**Crystals that contain iridium, with calculated minimum optical phonon frequency, mean nearest-neighbour distance and density**

Calculated data: minimum optical phonon frequency, mean nearest-neighbour distance and density of 17 crystals that contain iridium. Method: MACE-MPA-0. Program: MACE 0.3.16.

```
crystal       structure  min. optical phonon at Γ (cm⁻¹)  mean nearest-neighbour distance (Å)  density (g/cm³)
Co2NiIrSi8         C2/m                             80.4                                2.327            5.995
Al8NiRhIr2         C222                             54.3                                2.521            6.624
IrRu3O8            Cmmm                            142.7                                1.978            7.846
V7Ir             I4/mmm                            124.4                                2.571            8.449
NbAl5Ir2         I4/mmm                             93.1                                2.583            8.454
NiIr2Mo2Si4        P3m1                             27.8                                2.392            8.809
NdAuIrSi3         P-6m2                            -81.8                                2.637            9.676
Al3Ir2            P-3m1                            127.8                                2.524            9.751
Ti4FeCuIr2         R-3m                             36.2                                2.635            9.891
InCuIr4O8         F-43m                             85.0                                2.089           10.301
Al3CuPtIr          P4mm                             63.5                                2.598           10.713
Al3NiPtIr          P4mm                             64.1                                2.563           10.883
NbCo3Ir3Mo           Pm                             88.2                                2.605           14.507
Ta6RhIr            Pm-3                             82.8                                2.641           16.894
TaIrWMo           F-43m                            109.2                                2.752           16.903
Ir3Mo        Cu3Au type                            105.1                                2.741           19.167
FePtIr6          P4/mmm                             95.1                                2.699           20.333
```

Density and mean nearest-neighbour distance tend to rise together. Where the density is higher, the mean nearest-neighbour distance is mostly larger. Compare InCuIr4O8 with V7Ir. InCuIr4O8 has the higher density (10.301 g/cm³ against 8.449 g/cm³), but its mean nearest-neighbour distance is smaller (2.089 Å against 2.571 Å).

Negative frequencies in the table are imaginary frequencies. Where one appears, the structure is not stable in this form.